## Calculation results for crystals that contain platinum, maximum zone-centre phonon frequency without LO shift, volume per atom, minimum optical phonon frequency and density of states near the Fermi level

Below are 9 crystals that contain platinum. For each, the maximum zone-centre phonon frequency without LO shift, volume per atom, minimum optical phonon frequency and density of states near the Fermi level were calculated. The calculations used PBEsol in GPAW 26.7.0.

<table>
<tr><th>crystal</th><th>structure</th><th>max. phonon at Γ, no LO shift (cm⁻¹)</th><th>volume per atom (Å³)</th><th>min. optical phonon at Γ (cm⁻¹)</th><th>DOS within 0.2 eV of the Fermi level (states/eV per atom)</th></tr>
<tr><td>LiPtSi</td><td>half-Heusler</td><td>434.9</td><td>15.352</td><td>260.9</td><td>0.44</td></tr>
<tr><td>Al3NiPt</td><td>P3m1</td><td>383.5</td><td>14.803</td><td>149.5</td><td>0.21</td></tr>
<tr><td>Fe3Pt</td><td>P4/mmm</td><td>280.1</td><td>12.511</td><td>139.5</td><td>0.94</td></tr>
<tr><td>Ti2AlPt</td><td>P4/mmm</td><td>316.6</td><td>15.577</td><td>130.5</td><td>1.15</td></tr>
<tr><td>LiAgPtSn</td><td>F-43m</td><td>337.0</td><td>16.367</td><td>126.1</td><td>0.31</td></tr>
<tr><td>PtW</td><td>P4/mmm</td><td>167.1</td><td>15.101</td><td>111.3</td><td>0.72</td></tr>
<tr><td>NiPt2Ru</td><td>Heusler</td><td>189.2</td><td>13.878</td><td>106.9</td><td>1.29</td></tr>
<tr><td>Pd5Pt3</td><td>R-3m</td><td>237.2</td><td>14.727</td><td>99.3</td><td>2.02</td></tr>
<tr><td>PtSb</td><td>NiAs type</td><td>187.9</td><td>20.542</td><td>53.4</td><td>0.45</td></tr>
</table>

Crystals with a higher minimum optical phonon frequency mostly have a higher maximum zone-centre phonon frequency without LO shift as well. Check Fe3Pt and LiAgPtSn for yourself. Fe3Pt has the higher minimum optical phonon frequency (139.5 cm⁻¹, against 126.1 cm⁻¹ for LiAgPtSn), yet its maximum zone-centre phonon frequency without LO shift (280.1 cm⁻¹) is lower than that of LiAgPtSn (337.0 cm⁻¹). The maximum zone-centre phonon frequency without LO shift ranges from 167.1 cm⁻¹ for PtW to 434.9 cm⁻¹ for LiPtSi.